### Single layers: mean nearest-neighbour distance and work function

For 13 single layers, we calculated the mean nearest-neighbour distance and work function with PBE, using GPAW 26.7.0, and collect the results here.

\begin{tabular}{lrr}
\hline
crystal & mean nearest-neighbour distance (Å) & work function (eV) \\
\hline
GeTe2 & 2.6292 & 4.3 \\
ScAlTe2S & 2.6861 & 4.9 \\
NbMoS4 & 2.4376 & 6.0 \\
TaSnSe2S2 & 2.5676 & 5.4 \\
NiS & 2.2153 & 4.9 \\
I & 3.2386 & 5.7 \\
HfGeSe3S & 2.5734 & 6.0 \\
LuTe3 & 3.0898 & 4.8 \\
NbSnSe2S2 & 2.5689 & 5.5 \\
TaNbMo2S8 & 2.4341 & 6.0 \\
ReWMoS6 & 2.4047 & 4.0 \\
Ga2Te2Se & 2.7499 & 5.1 \\
VSnSe2S2 & 2.4873 & 5.7 \\
\hline
\end{tabular}

No clear link between mean nearest-neighbour distance and work function appears in these data. For NbMoS4 and ReWMoS6, the mean nearest-neighbour distance barely differs (2.4376 Å, 2.4047 Å), while the work function does (6.0 eV, 4.0 eV). Mean work function: 5.8 eV for the 3 crystals that contain niobium, 5.1 eV for the others.